Gap between filled and empty levels and change in volume per atom for a set of titanium-doped crystals

The gap between filled and empty levels and change in volume per atom in the following table were computed in the unnamed plane-wave code with r2SCAN+D3(BJ)-ATM, for 12 titanium-doped crystals.

<table>
<tr><th>crystal</th><th>crystal structure</th><th>defect</th><th>gap between filled and empty levels (eV)</th><th>change in volume (%)</th></tr>
<tr><td>SnO2</td><td>P4_2/mnm</td><td>Ti-doped, cell of 24 atoms</td><td>2.382</td><td>−1.7</td></tr>
<tr><td>Al4Bi2O9</td><td>Pbam</td><td>Ti-doped, cell of 30 atoms</td><td>0.997</td><td>−1.1</td></tr>
<tr><td>LaVO4</td><td>P2_1/c</td><td>Ti-doped, cell of 24 atoms</td><td>0.900</td><td>1.2</td></tr>
<tr><td>SrMoO4</td><td>I4_1/a</td><td>Ti-doped, cell of 24 atoms</td><td>0.642</td><td>0.5</td></tr>
<tr><td>ZnS</td><td>P6_3mc</td><td>Ti-doped, cell of 32 atoms</td><td>0.566</td><td>1.2</td></tr>
<tr><td>GaCuSe2</td><td>I-42d</td><td>Ti-doped, cell of 32 atoms</td><td>0.396</td><td>0.6</td></tr>
<tr><td>Na3VO4</td><td>I-42m</td><td>Ti-doped, cell of 32 atoms</td><td>0.189</td><td>1.3</td></tr>
<tr><td>ScPdSb</td><td>half-Heusler</td><td>Ti-doped, cell of 24 atoms</td><td>0.000</td><td>−0.9</td></tr>
<tr><td>VCu3S4</td><td>P-43m</td><td>Ti-doped, cell of 32 atoms</td><td>0.000</td><td>1.1</td></tr>
<tr><td>ZnWO4</td><td>P2/c</td><td>Ti-doped, cell of 24 atoms</td><td>0.000</td><td>−0.6</td></tr>
<tr><td>MgO</td><td>rock salt</td><td>Ti-doped, cell of 54 atoms</td><td>0.000</td><td>0.7</td></tr>
<tr><td>SrBi2O6</td><td>P-31m</td><td>Ti-doped, cell of 27 atoms</td><td>0.000</td><td>−2.3</td></tr>
</table>

Comparing the change in volume per atom with the gap between filled and empty levels, there is no clear relation between them for this set of crystals.